**Computed formation energy, volume per atom and minimum direct gap for a set of crystals of space group Fm-3m**

The table below lists the formation energy, volume per atom and minimum direct gap of 10 crystals of space group Fm-3m, calculated with PBEsol in the unnamed code. The mean atomic mass is determined by the formula of each crystal and is therefore independent of the calculations.

| crystal | formation energy (eV/atom) | volume per atom (Å³) | mean atomic mass (u) | minimum direct gap (eV) |
|---|---|---|---|---|
| Cs2YCuCl6 | −1.883 | 26.976 | 63.10 | 2.68 |
| Cs2PtBr6 | −1.221 | 33.239 | 104.48 | 1.29 |
| Ba2ZrTiO6 | −3.305 | 13.494 | 50.97 | 2.39 |
| Cs2CuBiCl6 | −1.382 | 27.835 | 75.10 | 1.77 |
| ScTaPb2O6 | −2.408 | 13.289 | 73.63 | 2.51 |
| TiCd2SiO6 | −2.086 | 10.124 | 39.68 | 0.53 |
| La2TiCdO6 | −2.719 | 13.139 | 53.41 | 2.17 |
| Mg2TaAlO6 | −2.538 | 10.850 | 35.25 | 1.65 |
| NaLaZr2O6 | −3.107 | 13.809 | 44.03 | 2.61 |
| MgGe2TeO6 | −1.181 | 11.727 | 39.32 | 2.06 |

The volume per atom ranges from 10.124 Å³ for TiCd2SiO6 to 33.239 Å³ for Cs2PtBr6. The data suggest a general tendency: where the mean atomic mass is higher, the volume per atom is usually larger too. One departure from the trend concerns ScTaPb2O6 and NaLaZr2O6. With 73.63 u against 44.03 u, ScTaPb2O6 has the higher mean atomic mass, but its volume per atom (13.289 Å³) is smaller than that of NaLaZr2O6 (13.809 Å³). Of the crystals in the table, 7 contain oxygen. Their volume per atom averages 12.347 Å³, against 29.350 Å³ for the others. For Cs2CuBiCl6 the mean atomic mass is 75.10 u, for ScTaPb2O6 it is 73.63 u, practically the same. Their volume per atom, however, is 27.835 Å³ and 13.289 Å³ respectively.